We calculate the Debye temperature, lattice parameter c and lattice parameter b of 11 crystals of space group Pmmm that contain oxygen with SevenNet-0 in SevenNet and collect the values in the table below. The formula alone fixes the mean atomic mass, so it is not a calculated result.

\begin{tabular}{lrrrr}
\hline
crystal & elastic Debye temperature (K) & mean atomic mass (u) & c (Å) & b (Å) \\
\hline
HfTaNb2O8 & 396 & 56.10 & 7.0009 & 6.94 \\
TaRuO4 & 409 & 57.67 & 6.6211 & 6.70 \\
TaNbO4 & 438 & 56.31 & 7.0706 & 7.07 \\
Hf2TiNbO8 & 478 & 52.15 & 6.8116 & 6.77 \\
Hf2SiSnO8 & 518 & 52.65 & 6.7484 & 6.60 \\
Zr3GeO8 & 559 & 39.52 & 6.8857 & 6.79 \\
ZrHfSiGeO8 & 586 & 41.54 & 6.7214 & 6.55 \\
Zr2SiSnO8 & 588 & 38.10 & 6.8143 & 6.66 \\
SnSiO4 & 669 & 35.13 & 6.4940 & 6.45 \\
SiGe2SnO8 & 681 & 35.00 & 6.4429 & 6.37 \\
Ti2SiSnO8 & 684 & 30.88 & 6.6041 & 6.54 \\
\hline
\end{tabular}

HfTaNb2O8 shows the lowest Debye temperature, 396 K, and Ti2SiSnO8 the highest, 684 K. Crystals with a higher Debye temperature mostly have a lower mean atomic mass. TaRuO4 breaks the pattern relative to HfTaNb2O8. Its Debye temperature is higher (409 K against 396 K), and still its mean atomic mass is higher (57.67 u against 56.10 u).